Calculated gap between filled and empty levels and maximum atomic spin moment, point defects in crystals that contain caesium

Calculations with PBEsol in VASP 6.6.1 gave the gap between filled and empty levels and maximum atomic spin moment of 7 point defects in crystals that contain caesium, which are listed in the table. Before these calculations, all structures were relaxed with PBE.

```
crystal	crystal structure	defect	gap between filled and empty levels (eV)	max. spin moment of an atom (μB)
CsK3Br4	Im-3m	12.5% Se	0.0	0.47
CsHgF3	P4/mmm	H interstitial, +2% biaxial strain in the (001) plane, cell of 31 atoms	0.4	0.34
CsBr	I4/mmm	H interstitial, −1.5% biaxial strain in the (001) plane, cell of 33 atoms	2.2	0.33
CsBe2BO3F2	R32	Ge-doped, cell of 36 atoms	1.0	0.31
Cs2SnCl6	Fm-3m	Cl vacancy, cell of 35 atoms	0.2	0.30
Cs2BiSbO4	C2	12.5% N	0.3	0.27
CsNaH2O2	Pm	Na vacancy, cell of 47 atoms	0.0	0.20
```

No clear connection between the gap between filled and empty levels and the maximum atomic spin moment appeared in these data.